Listed here are 12 crystals of four elements with their volume per atom and density, calculated at the PBE level using CP2K. The mean atomic mass in the table is not a result of the calculations but follows from the chemical formula.

| crystal | structure | mean atomic mass (u) | volume per atom (Å³) | density (g/cm³) |
|---|---|---|---|---|
| KYPt2Bi2 | Pmm2 | 156 | 26.31 | 9.8 |
| Nb2Ge2BiSb | P4mm | 110 | 20.42 | 9.0 |
| ZrTiMo4N6 | P-3m1 | 51 | 10.43 | 8.1 |
| AlGaIn4N6 | Cm | 53 | 14.46 | 6.1 |
| NbGeSnC | Pmm2 | 74 | 20.44 | 6.0 |
| Sc2Al3InN6 | C2/m | 31 | 10.50 | 4.9 |
| HfMo2SnS8 | C2/m | 62 | 21.93 | 4.7 |
| Y2ScAlO6 | R3 | 35 | 12.42 | 4.6 |
| KAgPdBr4 | Pmmm | 82 | 31.55 | 4.3 |
| TiNb2MoS8 | Pm | 49 | 19.23 | 4.2 |
| Si4GeSnC2 | Pm | 41 | 16.76 | 4.1 |
| ZnAl2SiN4 | Pm | 25 | 10.66 | 4.0 |

A larger volume per atom usually goes together with a higher mean atomic mass in this table. Compared with ZrTiMo4N6, Y2ScAlO6 has a larger volume per atom, 12.42 Å³ against 10.43 Å³. Its mean atomic mass, however, is lower: 35 u for Y2ScAlO6 and 51 u for ZrTiMo4N6.